# Calculated outward shift of the neighbours, maximum shift of a host atom and defect formation energy of point defects in crystals that contain gold

This table contains outward shift of the neighbours, maximum shift of a host atom and defect formation energy of 8 point defects in crystals that contain gold. The values come from PBEsol calculations run in Quantum ESPRESSO.

```
crystal	crystal structure	defect	mean outward shift of neighbours (Å)	max. shift of a host atom (Å)	defect formation energy (eV)
Li3Au	Fm-3m	Li vacancy (next to 4 Au and 4 Li), cell of 31 atoms	-0.34	0.741	0.1
Au2O3	Fdd2	O vacancy (2-fold site), cell of 29 atoms	-0.17	0.208	0.7
ScAuGe	P6_3mc	Sc vacancy, cell of 35 atoms	-0.05	0.150	2.6
AgAu2	P-3m1	Ag vacancy, cell of 26 atoms	-0.04	0.040	0.9
AuPt	R-3m	Pt vacancy, cell of 31 atoms	-0.03	0.084	1.5
AuPd	R-3m	Pd vacancy, cell of 31 atoms	-0.03	0.047	1.3
Zr3Au	Pm-3n	Au-on-Zr antisite, cell of 32 atoms	-0.01	0.051	1.4
Al2Au	antifluorite	Al vacancy, cell of 23 atoms	0.04	0.048	1.2
```

Outward shift of the neighbours and maximum shift of a host atom tend to move in opposite directions here. Crystals with a larger outward shift of the neighbours mostly show a smaller maximum shift of a host atom. Compared with the Ag vacancy in AgAu2, the Au-on-Zr antisite in Zr3Au has a larger outward shift of the neighbours (−0.01 Å against −0.04 Å) but a larger maximum shift of a host atom (0.051 Å against 0.040 Å), contrary to the tendency. Of all entries, the Al vacancy in Al2Au shows the largest outward shift of the neighbours (0.04 Å) and the Li vacancy in Li3Au the smallest (−0.34 Å). Each defect is neutral, and the reference for its energy is the pure elements with which atoms are exchanged.